Here are 17 crystals that contain caesium with their minimum direct gaps. The values come from PBE calculations run in PySCF. Structural relaxation was done separately, with PBEsol, before any of these values were calculated. The mean atomic mass column comes straight from the formula, not from the calculations.

| crystal | structure | mean atomic mass (u) | minimum direct gap (eV) |
|---|---|---|---|
| CsAu | CsCl type | 165 | 1.216 |
| Cs2HgTe2 | Pbam | 144 | 1.861 |
| Cs2GePbI6 | Fm-3m | 131 | 0.698 |
| Cs2HgSe2 | Pbam | 125 | 1.980 |
| Cs2PtGe2 | P-3m1 | 121 | 0.306 |
| CsPbIBrCl | Pmmm | 116 | 1.320 |
| CsPbBr3 | Amm2 | 116 | 1.596 |
| Cs2GePbBr6 | Fm-3m | 103 | 0.873 |
| CsPbBrCl2 | P4/mmm | 98 | 1.443 |
| CsCdBr3 | P6_3/mmc | 97 | 2.935 |
| Cs2PtC2 | P-3m1 | 97 | 1.280 |
| CsCl | P6_3/mmc | 84 | 4.545 |
| Cs2GePbCl6 | Fm-3m | 76 | 1.251 |
| Cs2HfCl6 | Fm-3m | 73 | 4.201 |
| CsLiTa2O6 | Fm-3m | 60 | 2.107 |
| CsRbZrF6 | P3m1 | 47 | 7.021 |
| CsRbTiF6 | P3m1 | 42 | 5.005 |

The minimum direct gap ranges from 0.306 eV for Cs2PtGe2 up to 7.021 eV for CsRbZrF6. Crystals with a larger minimum direct gap mostly have a lower mean atomic mass, though not in every case. One exception is Cs2HgTe2 compared with Cs2GePbBr6: the minimum direct gap of Cs2HgTe2 is larger (1.861 eV against 0.873 eV), but its mean atomic mass is higher, at 144 u against 103 u. The series Cs2GePbCl6 1.251 eV, Cs2GePbBr6 0.873 eV, Cs2GePbI6 0.698 eV swaps one element for the next one down its group, and each swap lowers the minimum direct gap. The 4 crystals that contain germanium have a mean minimum direct gap of 0.782 eV. The rest come to 2.808 eV.